This entry records maximum zone-centre phonon frequency without LO shift, volume per atom and minimum optical phonon frequency of 11 crystals that contain hafnium. The values were calculated with SevenNet-0, using SevenNet 0.13.0.

| crystal | structure | max. phonon at Γ, no LO shift (cm⁻¹) | volume per atom (Å³) | min. optical phonon at Γ (cm⁻¹) |
|---|---|---|---|---|
| ZrHf2NbN4 | P2/m | 523.7 | 11.731 | -42.9 |
| HfSe | WC type | 192.1 | 19.593 | 138.5 |
| Mg2HfTiO6 | Pmm2 | 825.1 | 13.592 | -62.1 |
| Zr3Hf2N5 | I4/mmm | 439.6 | 12.057 | 69.6 |
| HfRhSi | P-62m | 338.2 | 15.896 | 68.3 |
| HfSnPb2O6 | I4mm | 759.6 | 14.327 | -69.0 |
| HfNiRuSi2 | I-4m2 | 499.3 | 14.605 | 99.2 |
| Zr2HfWSi4 | Pm | 392.1 | 16.756 | 89.1 |
| HfSi2GeO8 | I-4 | 889.7 | 9.461 | -94.1 |
| HfTiCO | P4/mmm | 490.2 | 11.193 | 106.6 |
| Mg4HfTiO8 | P222_1 | 683.4 | 11.522 | 90.0 |

The largest volume per atom was found for HfSe, at 19.593 Å³. The smallest volume per atom was that of HfSi2GeO8, at 9.461 Å³. Where the maximum zone-centre phonon frequency without LO shift was higher, the volume per atom was mostly smaller. Against this tendency, Mg2HfTiO6 had a higher maximum zone-centre phonon frequency without LO shift than HfTiCO (825.1 cm⁻¹ and 490.2 cm⁻¹) but a larger volume per atom (13.592 Å³ and 11.193 Å³). Averaged over the 5 crystals that contain oxygen, the volume per atom was 12.019 Å³. For the rest it was 15.106 Å³.

The phonon frequencies in the table were recorded with imaginary modes given as negative values. A negative value therefore indicated that the structure was unstable in this form.